The following table gathers calculated transverse speed of sound, bulk modulus and effective electron mass for 12 crystals of four elements. The calculations were performed in SIESTA at the PBEsol+D3(BJ) level.

```
crystal     structure  transverse speed of sound (km/s)  bulk modulus (GPa)  electron mass (mₑ)
GaInAsP          Pmm2                             2.704               72.05                0.04
MgZnGe2As4        I-4                             2.525               69.29                0.04
SrBiSbO6         P312                             2.504               88.26                0.40
MgZnIn4S8       F-43m                             2.367               76.94                0.13
Zn4TeSeS2       P-42m                             2.325               70.56                0.14
Zn4Te2SeS       P-42m                             2.063               58.14                0.11
Li2CdSnS4       I-42m                             2.036               45.20                0.24
MgCd3Se2S2        R3m                             1.755               60.06                0.12
NaAgAu2F8        I422                             1.587               48.31                1.61
Zn2HgTe2Se      I-4m2                             1.586               52.97                0.04
Mg2HgTe2Se      I-4m2                             1.449               43.83                0.10
Cd3HgSe2S2       Pmm2                             1.413               62.47                0.05
```

In most cases, the crystal with the higher transverse speed of sound of a given pair is also the one with the higher bulk modulus. The tendency does not hold for Li2CdSnS4 and Cd3HgSe2S2. Although the transverse speed of sound of Li2CdSnS4 is higher (2.036 km/s as against 1.413 km/s), its bulk modulus of 45.20 GPa is lower than the 62.47 GPa of Cd3HgSe2S2.